Computed transverse speed of sound, bulk modulus and elastic constant C44 of crystals of three elements

The table lists the transverse speed of sound, bulk modulus and elastic constant C44 of 10 crystals of three elements, which we calculate with PBEsol in SIESTA 5.4.2.

```
crystal	structure	transverse speed of sound (km/s)	bulk modulus (GPa)	C44 (GPa)
KNaI2	R-3m	1.5	15.7	12
LiGaSe2	I-42d	2.0	38.5	25
Ag2BrCl	R-3m	1.2	54.2	18
AlInBi2	R3m	1.7	39.8	17
HfZn3Ga3	R-3m	2.5	85.2	35
NaGaS2	I4/mcm	2.4	37.4	15
Zn2SeS	P3m1	2.4	72.0	23
MgGeBi2	I-42d	1.4	36.8	16
Hg4TeS3	P3m1	1.2	56.2	10
LiTaO2	P6_3/mmc	3.5	171.5	73
```

Crystals with a higher elastic constant C44 mostly have a higher transverse speed of sound as well. One exception involves Ag2BrCl and NaGaS2. The elastic constant C44 of Ag2BrCl is higher (18 GPa against 15 GPa), but its transverse speed of sound is lower (1.2 km/s against 2.4 km/s). The table places LiTaO2 at the top in elastic constant C44, with 73 GPa, and Hg4TeS3 at the bottom, with 10 GPa.